Calculated maximum shift of a host atom, defect formation energy and outward shift of the neighbours of point defects in crystals that contain magnesium

The maximum shift of a host atom, defect formation energy and outward shift of the neighbours of 8 point defects in crystals that contain magnesium have been calculated with MACE-MPA-0, using MACE 0.3.16. The results are collected in the following table.

```json
[
  {"crystal": "CaMgZn4As4", "crystal structure": "P2/m", "defect": "As-on-Zn antisite (4-fold site), cell of 30 atoms", "max. shift of a host atom (Å)": 0.2, "defect formation energy (eV)": 1.52, "mean outward shift of neighbours (Å)": 0.08},
  {"crystal": "MgZn", "crystal structure": "P6_3/mmc", "defect": "Zn-on-Mg antisite (6-fold site), cell of 36 atoms", "max. shift of a host atom (Å)": 0.1, "defect formation energy (eV)": -0.41, "mean outward shift of neighbours (Å)": -0.06},
  {"crystal": "MgZn2O3", "crystal structure": "P3m1", "defect": "Mg vacancy (site 2 of 2), cell of 35 atoms", "max. shift of a host atom (Å)": 0.5, "defect formation energy (eV)": 6.90, "mean outward shift of neighbours (Å)": 0.27},
  {"crystal": "MgZn3Cd2O6", "crystal structure": "Cm", "defect": "O vacancy (site 1 of 6), cell of 35 atoms", "max. shift of a host atom (Å)": 0.6, "defect formation energy (eV)": 2.85, "mean outward shift of neighbours (Å)": -0.09},
  {"crystal": "MgCd", "crystal structure": "P3m1", "defect": "Cd vacancy (site 3 of 3), cell of 23 atoms", "max. shift of a host atom (Å)": 0.1, "defect formation energy (eV)": 0.51, "mean outward shift of neighbours (Å)": -0.03},
  {"crystal": "MgZnO2", "crystal structure": "Cm", "defect": "O vacancy (site 3 of 6), cell of 35 atoms", "max. shift of a host atom (Å)": 0.3, "defect formation energy (eV)": 4.69, "mean outward shift of neighbours (Å)": -0.21},
  {"crystal": "Mg2AgPt", "crystal structure": "P4/mmm", "defect": "Mg vacancy, cell of 31 atoms", "max. shift of a host atom (Å)": 0.1, "defect formation energy (eV)": 1.91, "mean outward shift of neighbours (Å)": -0.04},
  {"crystal": "MgAl2", "crystal structure": "cubic Laves", "defect": "Al-on-Mg antisite, cell of 48 atoms", "max. shift of a host atom (Å)": 0.0, "defect formation energy (eV)": 0.60, "mean outward shift of neighbours (Å)": -0.02}
]
```

The maximum shift of a host atom ranges from 0.0 Å for the Al-on-Mg antisite in MgAl2 to 0.6 Å for the O vacancy in MgZn3Cd2O6. Where the maximum shift of a host atom is larger, the defect formation energy is mostly higher too. Against the trend, a larger maximum shift of a host atom is found for the Zn-on-Mg antisite in MgZn than for the Al-on-Mg antisite in MgAl2 (0.1 Å and 0.0 Å), whereas the defect formation energy of the Zn-on-Mg antisite in MgZn is lower: -0.41 eV, compared with 0.60 eV. The mean maximum shift of a host atom is 0.5 Å for the 3 crystals that contain oxygen and 0.1 Å for all others.

The defects are taken as neutral, and their energies refer to atoms exchanged with the pure elements.